The density and mean nearest-neighbour distance given here for 8 crystals that contain silicon are results of PBE calculations carried out with the unnamed code. Mean atomic masses are taken from the chemical formula and are not results of the calculations.

```
crystal            mean atomic mass (u)  density (g/cm³)  mean nearest-neighbour distance (Å)
AlGaSiO5 (Pc)                      25.6            3.668                                1.726
PdRu3Si2Ge2 (Pm)                   76.4            8.662                                2.457
Si5GeP8 (Pm)                       32.9            2.641                                2.254
V2CoNiSi2 (P-4m2)                  45.9            5.663                                2.341
Si5Pb3 (R3m)                       95.3            5.646                                2.512
HfTiV2Si8 (Cm)                     46.1            5.371                                2.498
Cs2SiF6 (Fm-3m)                    45.3            3.605                                2.063
HfSiSnC (P3m1)                     84.3            7.334                                2.289
```

Where the mean atomic mass is higher, the mean nearest-neighbour distance is usually larger too. This does not hold for HfSiSnC and HfTiV2Si8. The mean atomic mass of HfSiSnC is higher, 84.3 u against 46.1 u, while its mean nearest-neighbour distance is smaller, 2.289 Å against 2.498 Å. The mean nearest-neighbour distance ranges from 1.726 Å for AlGaSiO5 to 2.512 Å for Si5Pb3.

It cannot be concluded from these calculations that all of the crystals can be made. Several exist only on paper.